# Table of calculated shear modulus and longitudinal speed of sound: crystals that contain lithium

This memo collects calculated shear modulus and longitudinal speed of sound for 9 crystals that contain lithium. The calculations were run with PBEsol in the unnamed plane-wave code.

```
crystal,structure,shear modulus (GPa),longitudinal speed of sound (km/s)
Ba2LiRuO6,Fm-3m,50,5.11
KNaLi6Pb2O8,P1,31,4.56
LiLaGe,P6_3mc,38,4.48
Li9BiSb2,Immm,26,4.06
Li2YSbSe4,P2/m,27,3.98
LiGaSe2,I-42d,17,3.81
Li2YSbTe4,P2/m,21,3.39
BaCaLi2Bi2,P-3m1,26,3.38
LiInTe2,I-42d,10,2.87
```

In most cases, a higher shear modulus goes together with a higher longitudinal speed of sound. Compare BaCaLi2Bi2 and LiGaSe2: the shear modulus is higher for BaCaLi2Bi2 (26 GPa as opposed to 17 GPa), yet the longitudinal speed of sound of BaCaLi2Bi2 is lower, at 3.38 km/s against 3.81 km/s. The highest longitudinal speed of sound in the table belongs to Ba2LiRuO6 (5.11 km/s), and the lowest belongs to LiInTe2 (2.87 km/s).